Scope: 9 crystals of two elements. Quantities: net spin moment per atom and density of states near the Fermi level. Method: PBEsol, run in VASP 6.6.1.

```
crystal              net moment per atom (μB)  DOS within 0.2 eV of the Fermi level (states/eV per atom)
NbCo2 (cubic Laves)                       0.0                                                       1.55
FeNi (WC type)                            1.5                                                       0.93
Ni2Pd (P6_3/mmc)                          0.5                                                       2.00
Cr3Te4 (C2/m)                             1.4                                                       0.43
Mn2Au5 (C2/m)                             1.2                                                       0.35
AuIr (WC type)                            0.2                                                       1.38
MnPd5 (Cmmm)                              0.8                                                       1.15
FeSi (rock salt)                          0.5                                                       1.40
TiTa2 (cubic Laves)                       0.3                                                       2.00
```

Most crystals with a larger net spin moment per atom show a lower density of states near the Fermi level. Compare Ni2Pd and AuIr. The net spin moment per atom is 0.5 μB for Ni2Pd and 0.2 μB for AuIr, and the density of states near the Fermi level is 2.00 states/eV per atom for Ni2Pd and 1.38 states/eV per atom for AuIr. The crystal with the larger net spin moment per atom thus has the higher density of states near the Fermi level, against the tendency. The comparison of FeNi with Mn2Au5 gives another exception. The values of net spin moment per atom are 1.5 μB for FeNi and 1.2 μB for Mn2Au5, and those of density of states near the Fermi level are 0.93 states/eV per atom and 0.35 states/eV per atom. The net spin moment per atom of FeNi is thus larger, while its density of states near the Fermi level is higher.